## Distance to the site's neighbours, substitution energy and change in volume per atom for a set of point defects in crystals that contain gallium

Given below are distance to the site's neighbours, substitution energy and change in volume per atom of 12 point defects in crystals that contain gallium, as calculated with MACE-MPA-0 using MACE.

| crystal | crystal structure | defect | mean distance to neighbours (Å) | substitution energy (eV) | change in volume (%) |
|---|---|---|---|---|---|
| GaIn4SbP4 | R3m | O-doped, cell of 30 atoms | 2.2861 | -1.2 | -2.31 |
| GaInAs2 | R3m | Mg-doped, cell of 28 atoms | 2.5878 | -0.5 | -0.47 |
| Ga2InAsP2 | Imm2 | Se-doped, cell of 30 atoms | 2.6525 | -0.3 | 0.13 |
| Ga3AlAs4 | Amm2 | Be-doped, cell of 32 atoms | 2.3106 | 0.6 | -1.21 |
| Ga2In3As2P3 | R3m | Sn-doped, cell of 30 atoms | 2.6129 | 0.7 | -0.01 |
| Sc4GaN5 | R-3m | In-doped, cell of 40 atoms | 2.2579 | 0.9 | 1.57 |
| Zn2Al3GaO8 | R-3m | Cu-doped, cell of 28 atoms | 1.9893 | 2.5 | 0.02 |
| GaAlN2 | P-4m2 | C-doped, cell of 32 atoms | 1.9439 | 3.1 | 0.60 |
| AlGaCu2O4 | P-3m1 | Ge-doped, −1.2% biaxial strain in the (0001) plane, cell of 32 atoms | 1.9351 | 4.4 | 0.95 |
| La3GaO | Pm-3m | Cl-doped, cell of 40 atoms | 2.6705 | 4.6 | 3.08 |
| NbGaO4 | C2/m | Se-doped, cell of 36 atoms | 2.3631 | 4.9 | 3.56 |
| AlGaO3 | R3c | Hg-doped, cell of 40 atoms | 2.2782 | 5.8 | 2.91 |

A higher substitution energy mostly goes with a larger change in volume per atom here. Against this trend, the change in volume per atom of Sn-doped Ga2In3As2P3 (-0.01 %) is smaller than that of Se-doped Ga2InAsP2 (0.13 %), even though the substitution energy of Sn-doped Ga2In3As2P3 (0.7 eV) is higher than that of Se-doped Ga2InAsP2 (-0.3 eV). The mean substitution energy is 4.4 eV for the 5 crystals that contain oxygen and 0.5 eV for all others.